**Computed elastic constant C33, effective electron mass, elastic constant C11 and lattice parameter a for crystals of space group P4mm**

Listed here are the elastic constant C33, effective electron mass, elastic constant C11 and lattice parameter a of 8 crystals of space group P4mm. Each value was computed with PBE+D3(BJ) in VASP.

```
crystal	C33 (GPa)	electron mass (mₑ)	C11 (GPa)	a (Å)
TlSbO2	31.3	0.31	99.23	3.80
LuScBr2O2	31.8	2.07	161.88	3.67
Bi2IBrO2	29.0	0.38	109.58	3.97
ZnSnO2	20.3	0.44	90.74	3.89
MgPbO2	18.2	0.55	120.34	4.00
Ca2H2BrCl	32.4	0.68	94.90	3.81
LuScI2O2	36.9	2.65	151.69	3.77
Cu2ICl	24.1	0.25	61.02	3.91
```

The elastic constant C11 is highest for LuScBr2O2 (161.88 GPa) and lowest for Cu2ICl (61.02 GPa). Where the elastic constant C11 is higher, the effective electron mass is mostly larger as well. An exception is TlSbO2. It has a higher elastic constant C11 than ZnSnO2 (99.23 GPa and 90.74 GPa), yet a smaller effective electron mass (0.31 mₑ and 0.44 mₑ). Not all of these crystals may be possible to make. The calculations do not show this. Some are known only on paper.